Values of maximum gap near the Fermi level and maximum atomic spin moment in hafnium vacancies in crystals that contain oxygen

For 6 hafnium vacancies in crystals that contain oxygen, the table reports the maximum gap near the Fermi level and maximum atomic spin moment as calculated with PBEsol in SIESTA 5.4.2.

```
crystal     crystal structure                                                               defect  max. gap near the Fermi level (eV)  max. spin moment of an atom (μB)
HfO2                 P4_2/nmc  Hf vacancy, −3% biaxial strain in the (001) plane, cell of 23 atoms                                3.21                               0.6
Hf2SiGeO8                 I-4                           Hf vacancy (site 2 of 2), cell of 23 atoms                                3.62                               0.9
Hf3GeO8                 P-4m2                           Hf vacancy (site 2 of 2), cell of 23 atoms                                3.33                               0.6
ZrHfO4                  P-4m2                                         Hf vacancy, cell of 23 atoms                                2.98                               0.6
Hf2SiSnO8               I-4m2                           Hf vacancy (4-fold site), cell of 23 atoms                                2.47                               0.5
Ba3ZrHf2O9             P4/mmm                                         Hf vacancy, cell of 29 atoms                                2.84                               0.5
```

The maximum gap near the Fermi level and the maximum atomic spin moment mostly rise together: a larger maximum gap near the Fermi level usually comes with a larger maximum atomic spin moment.